### Overview of Poisson's ratio, estimated Vickers hardness and transverse speed of sound for crystals that contain tin

I've put the Poisson's ratio, estimated Vickers hardness and transverse speed of sound of 17 crystals that contain tin into the table below. The figures come from PBE calculations run in VASP. The mean atomic mass follows from the formula alone and needs no calculation of this kind.

```
crystal       structure  Poisson's ratio  estimated Vickers hardness (GPa)  transverse speed of sound (km/s)  mean atomic mass (u)
Si2Ge3SnN8           Pm           0.3066                                11                              3.96                    36
Sn3N4             I-43d           0.2725                                 7                              2.61                    59
GeSn               P3m1           0.2668                                 4                              2.14                    96
Ge3Sn5            P-43m           0.2497                                 4                              2.20                   101
Si6SnC              R3m           0.2445                                 9                              4.17                    37
Si9Sn               R3m           0.2404                                 8                              4.19                    37
GeSn        zinc blende           0.2395                                 4                              2.33                    96
Si3Sn              P3m1           0.2336                                 7                              3.54                    51
Si2Sn             I-4m2           0.2276                                 6                              3.34                    58
SiSn               R-3m           0.2274                                 6                              2.89                    73
SiSn           wurtzite           0.2265                                 6                              2.92                    73
Si7Sn             I-42m           0.2193                                 8                              4.29                    39
Si6GeSn           P-42m           0.2166                                 8                              3.98                    45
Si4Ge3Sn          P-43m           0.2071                                 7                              3.52                    56
Si2Ge3Sn          I-4m2           0.2067                                 7                              3.18                    65
Si4SnC5            P3m1           0.1836                                23                              6.01                    29
Si5SnC6              Cm           0.1753                                24                              6.31                    28
```

The table suggests that the transverse speed of sound tends to be lower in crystals whose mean atomic mass is higher, at least as a rule. Si7Sn has a higher mean atomic mass than Si2Ge3SnN8 (39 u against 36 u), but its transverse speed of sound, 4.29 km/s, is higher than that of Si2Ge3SnN8, 3.96 km/s. If you take the 3 crystals that contain carbon, their mean transverse speed of sound comes to 5.50 km/s, against 3.22 km/s for the remainder.